### A look at ionisation energy and minimum direct gap in films with (010) faces that contain sulfur

For 12 films with (010) faces that contain sulfur, the ionisation energy and minimum direct gap listed here come from calculations with HSE06@PBE, carried out in GPAW 26.7.0. Before these calculations, the crystal structures had been relaxed with a different method, PBEsol.

| crystal | crystal structure | film | ionisation energy (eV) | minimum direct gap (eV) |
|---|---|---|---|---|
| Ge5Te3S2(010) | Cm | 4.0 Å | 5.32 | 2.00 |
| Pb2TeS(010) | C2/m | 17.6 Å | 4.86 | 1.18 |
| Al2GaInS6(010) | Cm | 7.4 Å | 6.13 | 1.77 |
| Zn3SeS2(010) | Imm2 | 11.6 Å | 6.50 | 3.10 |
| Ge3Sn2Te3S2(010) | Cm | 4.1 Å | 4.97 | 1.42 |
| Mg3Se2S(010) | Cmc2_1 | 3.6 Å | 6.87 | 4.24 |
| Na2Zn2S3(010) | P2_1/c | 10.6 Å | 5.78 | 3.46 |
| MgCd3Se2S2(010) | Cm | 4.2 Å | 6.64 | 3.19 |
| KCSN(010) | Pbcm | 6.6 Å | 6.88 | 5.51 |
| GaBSO2(010) | Ima2 | 13.5 Å | 7.01 | 2.25 |
| BaCaSn2S4(010) | – | 12 Å, Ca at the surface | 4.72 | 2.47 |
| Na2SO4(010) | Fddd | 12.2 Å | 7.81 | 6.13 |

In most cases, the crystals with the larger minimum direct gap are also the ones with the higher ionisation energy. Na2Zn2S3(010) and GaBSO2(010) go against the tendency: Na2Zn2S3(010) has the larger minimum direct gap of the two (3.46 eV against 2.25 eV), while its ionisation energy is lower (5.78 eV against 7.01 eV). The same kind of departure appears for BaCaSn2S4(010) and Al2GaInS6(010). Here BaCaSn2S4(010) is the crystal with the larger minimum direct gap, at 2.47 eV rather than 1.77 eV, but its ionisation energy, 4.72 eV, is lower than the 6.13 eV of Al2GaInS6(010).